# Volume per atom, elastic constant C11, elastic constant C13 and elastic constant C33 of crystals of three elements: calculated values

The table lists the volume per atom, elastic constant C11, elastic constant C13 and elastic constant C33 of 7 crystals of three elements, calculated with PW91 in SIESTA. With PW91, volumes usually come out slightly above measured values, which makes densities slightly too low.

<table>
<tr><th>crystal</th><th>volume per atom (Å³)</th><th>C11 (GPa)</th><th>C13 (GPa)</th><th>C33 (GPa)</th></tr>
<tr><td>YSc2N3 (I4/mmm)</td><td>12.7</td><td>358.3</td><td>92.5</td><td>341</td></tr>
<tr><td>Al3P2N (I-4m2)</td><td>17.1</td><td>189.8</td><td>75.8</td><td>130</td></tr>
<tr><td>NaTiO3 (P4mm)</td><td>13.5</td><td>141.5</td><td>38.8</td><td>59</td></tr>
<tr><td>KMgP (P4/nmm)</td><td>25.5</td><td>76.2</td><td>17.2</td><td>44</td></tr>
<tr><td>KBaI3 (P4/mbm)</td><td>55.5</td><td>15.8</td><td>4.8</td><td>37</td></tr>
<tr><td>TlBiTe2 (R-3m)</td><td>36.2</td><td>60.2</td><td>21.9</td><td>36</td></tr>
<tr><td>KMgBi (P4/nmm)</td><td>34.5</td><td>48.6</td><td>11.4</td><td>32</td></tr>
</table>

KBaI3 has the largest volume per atom in the table, 55.5 Å³, and YSc2N3 the smallest, 12.7 Å³. Sorting by volume per atom shows a tendency: a larger volume per atom is usually paired with a lower elastic constant C11. One exception is Al3P2N against NaTiO3: Al3P2N has the larger volume per atom (17.1 Å³ against 13.5 Å³), yet its elastic constant C11 is higher (189.8 GPa against 141.5 GPa). For the 3 crystals that contain potassium, the mean volume per atom is 38.5 Å³, compared with 19.9 Å³ for the others.